Maximum atomic spin moments of selected crystals that contain platinum

The following table summarizes calculated maximum atomic spin moments for 14 crystals that contain platinum. The calculations employed PBE as implemented in FLEUR MaX-R8.1. Prior to these calculations, all structures had been relaxed using PBEsol. Unlike the other columns, the mean atomic mass is determined by the formula alone and not by the calculations.

\begin{tabular}{lrrr}
\hline
crystal & structure & max. spin moment of an atom (μB) & mean atomic mass (u) \\
\hline
Eu2AuPt & Heusler & 6.704 & 174 \\
MnFe2Pd4Pt5 & Pmm2 & 3.789 & 131 \\
MnFe2Ni5Pt4 & Pmmm & 3.492 & 103 \\
Fe2Ni3Pt3 & Pmmm & 3.084 & 109 \\
FeNi6Pt & Fm-3m & 3.002 & 75 \\
Fe3PdPt3 & R3 & 2.915 & 123 \\
Fe2Co3Pt3 & P4mm & 2.892 & 109 \\
MnFe2PtB2 & Cmm2 & 2.144 & 64 \\
Co7Pd6Pt & P4/mmm & 1.942 & 89 \\
CoNi2Pt3 & P4/mmm & 1.929 & 127 \\
Co3Pt2Re3 & Amm2 & 1.423 & 141 \\
NiPt3 & C2/c & 0.803 & 161 \\
TiCo3Pt3Mo & P-4m2 & 0.794 & 113 \\
Nb5VPt2 & P-4m2 & 0.325 & 113 \\
\hline
\end{tabular}

No consistent trend connects the maximum atomic spin moment with the mean atomic mass in the present data.